The table lists mean nearest-neighbour distance and density for 14 crystals that contain niobium, calculated with r2SCAN in VASP. The column of mean atomic mass needs no calculation, since the formula fixes it. These calculations say nothing about whether all of the crystals can be made. Some are known only on paper.

\begin{tabular}{lrrr}
\hline
crystal & mean nearest-neighbour distance (Å) & mean atomic mass (u) & density (g/cm³) \\
\hline
NbGaO4 (C2/m) & 1.885 & 37.77 & 5.02 \\
TaNbO5 (I4mm) & 1.905 & 50.55 & 4.45 \\
NbSi3C4 (R3m) & 1.919 & 28.15 & 4.13 \\
Y2TaNbO8 (C2) & 1.959 & 48.30 & 6.52 \\
NbO2 (Pa-3) & 2.065 & 41.63 & 6.43 \\
Ta2NbN3 (P-62m) & 2.092 & 82.80 & 12.05 \\
NbW2CN2 (Amm2) & 2.196 & 83.44 & 13.21 \\
NbC (NiAs type) & 2.254 & 52.46 & 7.63 \\
NbSi (zinc blende) & 2.491 & 60.50 & 4.22 \\
NbMoSi2 (R-3m) & 2.514 & 61.26 & 6.28 \\
Ti2Nb3Si3 (P6\_3/mcm) & 2.599 & 57.34 & 6.10 \\
NbW2MoSi8 (Cmmm) & 2.616 & 65.10 & 7.90 \\
Nb2Mo2Si7Ge (P4mm) & 2.628 & 53.91 & 6.31 \\
Ta2NbSb (Ama2) & 2.713 & 144.14 & 13.04 \\
\hline
\end{tabular}

Where the mean atomic mass is higher, the mean nearest-neighbour distance is usually larger too. One case against the tendency is NbW2CN2 versus Nb2Mo2Si7Ge: mean atomic mass 83.44 u against 53.91 u, but mean nearest-neighbour distance 2.196 Å against 2.628 Å, so the mean nearest-neighbour distance of NbW2CN2 is smaller. Ta2NbN3 is another exception: its mean atomic mass is higher than that of Ti2Nb3Si3 (82.80 u against 57.34 u), yet its mean nearest-neighbour distance is smaller (2.092 Å against 2.599 Å). The mean nearest-neighbour distance spans from 1.885 Å for NbGaO4 to 2.713 Å for Ta2NbSb.